## Crystals of space group P4/mmm: Grüneisen parameter, elastic constant C13 and Debye temperature

The table below lists the Grüneisen parameter, elastic constant C13 and Debye temperature of 8 crystals of space group P4/mmm, calculated with PET-OMAD-S in UPET.

| crystal | Grüneisen parameter at 300 K | C13 (GPa) | elastic Debye temperature (K) |
|---|---|---|---|
| TaCo2Ru | 1.30 | 172.91 | 452.5 |
| Ta3Nb | 1.77 | 154.42 | 159.4 |
| ZnNi | 1.66 | 137.93 | 424.9 |
| Hg2Ir | 1.66 | 109.97 | 216.7 |
| HfTaCN | 1.79 | 101.82 | 483.1 |
| HfTiCN | 1.93 | 94.57 | 634.4 |
| Hf3TiN4 | 1.87 | 88.20 | 532.9 |
| NaAgCl2 | 2.08 | 27.96 | 223.6 |

The Grüneisen parameter ranges from 1.30 for TaCo2Ru up to 2.08 for NaAgCl2. In most cases, a crystal with a higher elastic constant C13 has a smaller Grüneisen parameter, though this should be read as a tendency rather than a strict rule. Looking closely, Ta3Nb and Hg2Ir do not fit the pattern. The elastic constant C13 is 154.42 GPa for Ta3Nb and 109.97 GPa for Hg2Ir, while the Grüneisen parameter is 1.77 for Ta3Nb and 1.66 for Hg2Ir, so the Grüneisen parameter of Ta3Nb is larger.